Crystals that contain sulfur: mean nearest-neighbour distance, effective electron mass and effective hole mass

We calculated the mean nearest-neighbour distance, effective electron mass and effective hole mass of 8 crystals that contain sulfur with WC, using GPAW 26.7.0. The table collects the results.

| crystal | structure | mean nearest-neighbour distance (Å) | electron mass (mₑ) | hole mass (mₑ) |
|---|---|---|---|---|
| ZnAl2S4 | spinel | 2.34 | 0.42 | 0.6 |
| Li2Ga2SeS3 | C2 | 2.34 | 0.30 | 0.6 |
| LiGaSeS | I2_12_12_1 | 2.37 | 0.27 | 0.5 |
| Li2Ga2Se3S | C2 | 2.38 | 0.25 | 0.5 |
| Ga2TeSeS | Cc | 2.40 | 0.35 | 0.4 |
| Zn3CdSe3S | R3m | 2.41 | 0.10 | 0.2 |
| ScAgS2 | P3m1 | 2.48 | 0.82 | 0.4 |
| LuAgS2 | R-3m | 2.69 | 0.57 | 0.3 |

Ga2TeSeS (mean nearest-neighbour distance 2.40 Å) and Zn3CdSe3S (mean nearest-neighbour distance 2.41 Å) are nearly level in mean nearest-neighbour distance. In effective hole mass they differ clearly, 0.4 mₑ against 0.2 mₑ. Crystals with a larger mean nearest-neighbour distance mostly have a smaller effective hole mass. ScAgS2 and Zn3CdSe3S go against this. ScAgS2 has the larger mean nearest-neighbour distance, 2.48 Å to 2.41 Å, while its effective hole mass of 0.4 mₑ is larger than the 0.2 mₑ of Zn3CdSe3S.